**Calculated bulk modulus and formation energy of crystals that contain hafnium**

For 10 crystals that contain hafnium, bulk modulus and formation energy were calculated with PET-OMat-S+D3(BJ), using UPET 0.3.1.

| crystal | structure | bulk modulus (GPa) | formation energy (eV/atom) |
|---|---|---|---|
| Cs4ZrHfIBr11 | Cm | 11 | -1.939 |
| HfCl4 | P2/c | 11 | -2.142 |
| Cs4ZrHfBr12 | R-3m | 14 | -1.975 |
| ZrHf2Se2S4 | Cm | 38 | -1.574 |
| Hf2Se3S | C2/m | 39 | -1.430 |
| Hf3Se5S | Cm | 39 | -1.401 |
| Zr3HfSe8 | P-3m1 | 41 | -1.345 |
| HfPt2Se5S | Cm | 43 | -0.704 |
| HfPtS4 | P2/m | 44 | -1.006 |
| ZrHf2TiS8 | P2/m | 45 | -1.611 |

Crystals with a higher bulk modulus mostly have a higher formation energy as well. ZrHf2TiS8 does not fit this trend. Its bulk modulus is higher than that of Hf3Se5S (45 GPa against 39 GPa), yet its formation energy is lower (-1.611 eV/atom against -1.401 eV/atom). 6 crystals here contain sulfur. Their formation energy averages -1.288 eV/atom, against -1.850 eV/atom for the others.